Results for crystals of three elements: band gaps

The table lists band gaps for 8 crystals of three elements, calculated with HSE06+D3(BJ)-ATM in the unnamed plane-wave code. The crystal structures come from an earlier relaxation with r2SCAN. The formula alone fixes the mean atomic mass, so no calculation enters that column.

```
crystal   structure  band gap (eV)  mean atomic mass (u)
K6Si2O7      P2_1/c            5.3                  26.9
Zn4SeS3          Pm            2.9                  54.6
MgZn2Te3       Imm2            2.5                  89.6
Cd4SeS3          Pm            1.8                  78.1
Ag5PS4       Cmc2_1            1.7                  69.9
Ag5SbS4      Cmc2_1            1.6                  78.9
MoTeS           R3m            1.1                  85.2
HfTeS           R3m            0.7                 112.7
```

Of all entries, K6Si2O7 has the largest band gap, 5.3 eV, and HfTeS the smallest, 0.7 eV. As a rule, where the mean atomic mass is higher, the band gap is smaller. Compare MgZn2Te3 with Ag5PS4: the mean atomic mass of MgZn2Te3 is higher at 89.6 u (against 69.9 u), but its band gap of 2.5 eV is larger than the 1.7 eV of Ag5PS4. The mean band gap is 1.4 eV for the 3 crystals that contain tellurium and 2.7 eV for all others.